**Data for films that contain lead: band gap, surface energy, electron affinity and mean nearest-neighbour distance**

Listed below are the band gap, surface energy, electron affinity and mean nearest-neighbour distance of 6 films that contain lead. All values were obtained from calculations with PBEsol in VASP.

\begin{tabular}{lrrrrrr}
\hline
crystal & crystal structure & film & band gap (eV) & surface energy (J/m²) & electron affinity (eV) & mean nearest-neighbour distance (Å) \\
\hline
CdPb3Te4(100) & C2/m & 21.9 Å & 0.6 & 0.430 & 3.6 & 3.05 \\
PbS(11-20) & P6\_3mc & 6.2 Å & 0.9 & 0.494 & 4.0 & 2.60 \\
MgPbSeS(11-20) & P-6m2 & 9.9 Å & 1.0 & 0.490 & 4.1 & 2.67 \\
SnPbOF2(100) & Pmmn & 15.9 Å & 2.4 & 0.293 & 3.6 & 2.24 \\
MoPbO4(001) & I4\_1/a & 12.0 Å & 2.5 & 0.271 & 4.5 & 1.90 \\
PbF2(111) & fluorite & 13.6 Å & 4.2 & 0.229 & 2.4 & 2.47 \\
\hline
\end{tabular}

The largest band gap in the table is found for PbF2(111) (4.2 eV), the smallest for CdPb3Te4(100) (0.6 eV). As a rule, the crystals with the larger band gap are those with the lower surface energy. PbS(11-20) and CdPb3Te4(100) run against this tendency. Although PbS(11-20) has the larger band gap (0.9 eV, compared with 0.6 eV for CdPb3Te4(100)), its surface energy of 0.494 J/m² is higher than the 0.430 J/m² of CdPb3Te4(100).